### Calculated ionisation energy and minimum direct gap of films with (11-20) faces

This entry records calculated ionisation energy and minimum direct gap for 6 films with (11-20) faces. All values were obtained with WC as implemented in GPAW. Structural relaxation was carried out separately, with HSE06, before the present calculations.

```
crystal	crystal structure	film	ionisation energy (eV)	minimum direct gap (eV)
GaSiO3(11-20)	P-31m	7.0 Å	7.26	3.190
GaBiTeO6(11-20)	P312	10.4 Å	6.95	2.316
CsIBr2(11-20)	R-3m	6.4 Å	6.21	2.248
MgSnPbSe3(11-20)	P3m1	4.1 Å	5.09	1.998
AlBPN(11-20)	P3m1	7.9 Å	5.23	1.772
MgZn2P2(11-20)	P-3m1	3.9 Å	5.07	1.423
```

A higher ionisation energy generally goes together with a larger minimum direct gap in this table. The tendency does not hold for AlBPN(11-20) and MgSnPbSe3(11-20). Although the ionisation energy of AlBPN(11-20) is higher (5.23 eV, compared with 5.09 eV), its minimum direct gap of 1.772 eV is smaller than the 1.998 eV of MgSnPbSe3(11-20). Of the crystals in the table, GaSiO3(11-20) has the highest ionisation energy (7.26 eV) and MgZn2P2(11-20) the lowest (5.07 eV).